The formation energy and mean nearest-neighbour distance of crystals that contain tellurium

For 9 crystals that contain tellurium, we calculated the formation energy and mean nearest-neighbour distance with PBE, using VASP 6.6.1. The results are collected in the table below.

```
crystal            formation energy (eV/atom)  mean nearest-neighbour distance (Å)
Cd8TeSe3S4 (Pm)                        -0.589                               2.6127
Sb4Te5Se (Cm)                          -0.144                               2.9815
LaSbTe (P4/nmm)                        -1.277                               3.2142
Zn4SnTe4Se (P4mm)                      -0.028                               2.8274
Cd4Hg2Te5S (P3m1)                      -0.343                               2.7946
MoTeBr (F-43m)                         -0.334                               2.7149
GeSnTe2 (Cm)                           -0.181                               2.9340
Zn6Te5S (Cm)                           -0.485                               2.5690
BaZrAg2Te4 (Cmm2)                      -0.741                               2.8484
```

Knowing the mean nearest-neighbour distance of a crystal in this set says little about its formation energy. Although their mean nearest-neighbour distance is nearly identical, 2.8274 Å for Zn4SnTe4Se and 2.8484 Å for BaZrAg2Te4, the two differ clearly in formation energy, with -0.028 eV/atom and -0.741 eV/atom.

It should be kept in mind that calculations like these do not show whether each of these crystals can be made, and some have so far existed only on paper.